# Crystals that contain aluminium: minimum direct gaps

Using ABINIT with PBE, we computed the minimum direct gaps of 13 crystals that contain aluminium. The results are listed in the table. The atomic positions and cell shapes came from an earlier relaxation with PBEsol. The mean atomic mass followed from the formula and was therefore not one of the calculated results.

```
crystal	structure	mean atomic mass (u)	minimum direct gap (eV)
Al2Si2O7	C2/c	20.19	5.22
Al5GaN6	P3m1	24.06	3.51
ScAlN2	R-3m	24.99	2.58
YScAl2O6	R3	28.38	4.80
ScAl2InO6	R3	30.97	3.60
BaTiAl2O6	I-42m	33.52	1.81
Ga3AlN4	P3m1	36.52	2.39
Ga3AlN4	Pm	36.52	2.42
AlInO3	R3	37.96	2.61
Al5BiP4	I-4	46.78	1.46
AlGa2As3	I-4m2	65.20	0.90
AlGaInAs3	P3m1	72.72	0.23
AlAgTe2	I-42d	97.51	1.18
```

When the crystals were compared, those with a larger minimum direct gap mostly had a lower mean atomic mass. The trend was broken by AlInO3 and BaTiAl2O6: although the minimum direct gap of AlInO3 (2.61 eV) was larger than that of BaTiAl2O6 (1.81 eV), its mean atomic mass (37.96 u) was higher than that of BaTiAl2O6 (33.52 u). A second departure from the tendency appeared for YScAl2O6 against Al5GaN6. The larger minimum direct gap belonged to YScAl2O6 (4.80 eV, compared with 3.51 eV for Al5GaN6), but the mean atomic mass we calculated for YScAl2O6 (28.38 u) is higher than that for Al5GaN6 (24.06 u).